### Calculated maximum shift of a host atom and defect formation energy of titanium interstitials

This table gathers maximum shift of a host atom and defect formation energy for 12 titanium interstitials. All of them came from PBE calculations run in VASP.

```
crystal,crystal structure,defect,max. shift of a host atom (Å),defect formation energy (eV)
Ti2C,Fd-3m,"Ti interstitial, cell of 25 atoms",1.6,5.926
Ti2SnC,P6_3/mmc,"Ti interstitial, cell of 33 atoms",0.3,5.737
TiSi,Pnma,"Ti interstitial, cell of 33 atoms",2.2,5.224
BaTiO3,P6_3/mmc,"Ti interstitial, cell of 31 atoms",0.6,3.469
ZrTiH2,Pmmm,"Ti interstitial, cell of 33 atoms",1.1,2.497
TiTaPb2O6,P4/mmm,"Ti interstitial, cell of 31 atoms",0.7,2.390
Hf3TiO8,I-42m,"Ti interstitial, cell of 25 atoms",0.2,1.927
TiAs,P6_3/mmc,"Ti interstitial, cell of 33 atoms",0.2,1.903
PbTiO3,P4mm,"Ti interstitial, cell of 31 atoms",0.9,0.820
TiTaSi2,R-3m,"Ti interstitial, cell of 29 atoms",1.1,0.513
BaTiS3,Amm2,"Ti interstitial, cell of 31 atoms",1.0,-0.341
TiSn3S8,R-3m,"Ti interstitial, cell of 25 atoms",0.6,-2.381
```

Across these crystals, the maximum shift of a host atom and the defect formation energy appeared to vary independently. The defect energies were for neutral defects, with atoms taken from or given to the pure elements.